## Mean nearest-neighbour distance, band gap, density and lattice parameter b for a set of crystals of space group C222 that contain oxygen

The table below lists the mean nearest-neighbour distance, band gap, density and lattice parameter b of 7 crystals of space group C222 that contain oxygen, all calculated with PBE+U in VASP.

| crystal | mean nearest-neighbour distance (Å) | band gap (eV) | density (g/cm³) | b (Å) |
|---|---|---|---|---|
| GeC2O6 | 1.434 | 3.65 | 3.27 | 8.340 |
| Si2GeO6 | 1.640 | 4.28 | 2.76 | 9.139 |
| Ti2GeO6 | 1.809 | 3.74 | 2.42 | 9.902 |
| Hf2GeO6 | 1.851 | 4.27 | 4.33 | 10.183 |
| Zr2GeO6 | 1.860 | 4.41 | 2.82 | 10.234 |
| GePb2O6 | 1.925 | 0.57 | 4.62 | 10.269 |
| Zr2HfTiO8 | 2.032 | 3.17 | 5.37 | 10.497 |

The lattice parameter b ranges from 8.340 Å for GeC2O6 to 10.497 Å for Zr2HfTiO8. If we rank the crystals by mean nearest-neighbour distance and then by lattice parameter b, the two rankings are identical. Down one group of the periodic table, the lattice parameter b changes direction along the way: Ti2GeO6 9.902 Å, Zr2GeO6 10.234 Å, Hf2GeO6 10.183 Å.